This table contains 10 crystals of space group Fmm2 and their density and volume per atom, each calculated with PET-MAD-S 1.6 in UPET.

```
crystal	density (g/cm³)	volume per atom (Å³)
GaIn3Sb2P2	5.237	28.52
CsRbPt3S4	6.432	26.73
CdAg2SnSe2S2	5.293	26.23
Si2Ge4SnPb	5.415	25.78
Sc3AlGa4P8	3.183	22.45
ZrTa2MoSi2	10.274	16.30
NbWMoSi6	7.304	13.67
TaWMoSi6	8.523	13.62
VWMoSi6	7.084	13.00
Zr4TaNbMo2N8	8.835	11.07
```

- Crystals with a larger volume per atom tend to have a lower density.
- The tendency does not hold for CsRbPt3S4 and Sc3AlGa4P8. The volume per atom of CsRbPt3S4 is larger, 26.73 Å³ against 22.45 Å³, but its density, 6.432 g/cm³, is higher than that of Sc3AlGa4P8, 3.183 g/cm³.
- The mean atomic mass of CsRbPt3S4 is 104 u, against 43 u for Sc3AlGa4P8. This is why CsRbPt3S4 is denser than Sc3AlGa4P8 even though its volume per atom is larger.
- In the series VWMoSi6 7.084 g/cm³, NbWMoSi6 7.304 g/cm³, TaWMoSi6 8.523 g/cm³, one element is replaced by the next one down its group, and the density rises at each step.
- The density ranges from 3.183 g/cm³ for Sc3AlGa4P8 to 10.274 g/cm³ for ZrTa2MoSi2.

It is not clear from such calculations that all of these crystals can be made, and some of them are purely hypothetical.